The table below lists the mean nearest-neighbour distance, elastic constant C44, elastic constant C13 and elastic constant C33 of 19 crystals of space group P3m1, all calculated with SevenNet-0 in SevenNet.

```
crystal	mean nearest-neighbour distance (Å)	C44 (GPa)	C13 (GPa)	C33 (GPa)
Al2InB3N6	1.6741	71.67	103	525.50
FeCo2Ni	2.4277	75.03	101	485.49
Si7SnC8	1.9113	99.25	106	399.98
TiNbWN3	2.1318	98.32	241	357.85
ZrHfNbN3	2.2364	122.11	249	354.38
VSiC2	1.8971	41.87	160	324.08
FeCoNi	2.4473	21.62	65	267.24
AlCoNi	2.4502	75.84	98	262.06
Sc3Al2InN6	2.0100	53.42	119	212.78
ZnCo3Si5	2.3041	5.63	129	174.27
MgMnO2	2.0320	27.77	58	167.95
AlGa2P3	2.3827	25.61	52	120.67
InNi2AgBi	2.6467	17.56	67	119.88
Ge11C	2.3536	21.40	44	110.22
Cu7HgTe2S6	2.2950	9.70	62	109.00
AlGaSbAs	2.5327	20.23	33	99.64
YInN2	2.2233	40.19	91	93.92
MgHgTeSe	2.6755	10.59	31	65.18
Cd2AsI	2.7152	2.61	6	17.95
```

Of all the crystals here, Al2InB3N6 has the smallest mean nearest-neighbour distance, 1.6741 Å, and Cd2AsI the largest, 2.7152 Å. On the whole, mean nearest-neighbour distance goes down as elastic constant C13 goes up: where the elastic constant C13 is higher, the mean nearest-neighbour distance tends to be smaller. FeCo2Ni and MgMnO2 go against this. FeCo2Ni has the higher elastic constant C13 of the two (101 GPa against 58 GPa), yet its mean nearest-neighbour distance is larger: 2.4277 Å against 2.0320 Å. A further exception: ZrHfNbN3 has a higher elastic constant C13 than Al2InB3N6 (249 GPa and 103 GPa), and still its mean nearest-neighbour distance of 2.2364 Å is larger than the 1.6741 Å of Al2InB3N6. Al2InB3N6 and FeCo2Ni are close in elastic constant C13, 103 GPa against 101 GPa. In mean nearest-neighbour distance they sit well apart, 1.6741 Å against 2.4277 Å.